Crystals of three elements and their longitudinal speed of sound, elastic constant C44 and shear modulus

The following table holds calculated longitudinal speed of sound, elastic constant C44 and shear modulus for 10 crystals of three elements. VASP 6.6.1 was used with PBE for all of them.

```
crystal	longitudinal speed of sound (km/s)	C44 (GPa)	shear modulus (GPa)
RbGeBr3 (cubic perovskite)	3.17	8	11.87
AlInS3 (R-3)	5.64	24	32.74
Al3SbP2 (P3m1)	6.21	34	38.86
Zr3Si3N8 (R3)	6.97	66	56.39
CaTaO3 (cubic perovskite)	6.25	27	58.93
ScAsO4 (I4_1/amd)	7.37	77	67.15
Sc3GaC (Pm-3m)	7.34	79	85.65
Nb3MoN4 (Pm-3m)	7.40	60	109.54
ScAlO3 (cubic perovskite)	9.57	126	130.51
HfNbC2 (P-6m2)	6.67	145	148.48
```

As a rule, a higher shear modulus goes with a higher elastic constant C44 in this table. An exception is Nb3MoN4. Its shear modulus of 109.54 GPa is higher than the 67.15 GPa of ScAsO4. Its elastic constant C44 of 60 GPa is lower than the 77 GPa of ScAsO4. No crystal in the table has a shear modulus above that of HfNbC2, which is 148.48 GPa. No crystal has one below that of RbGeBr3, which is 11.87 GPa.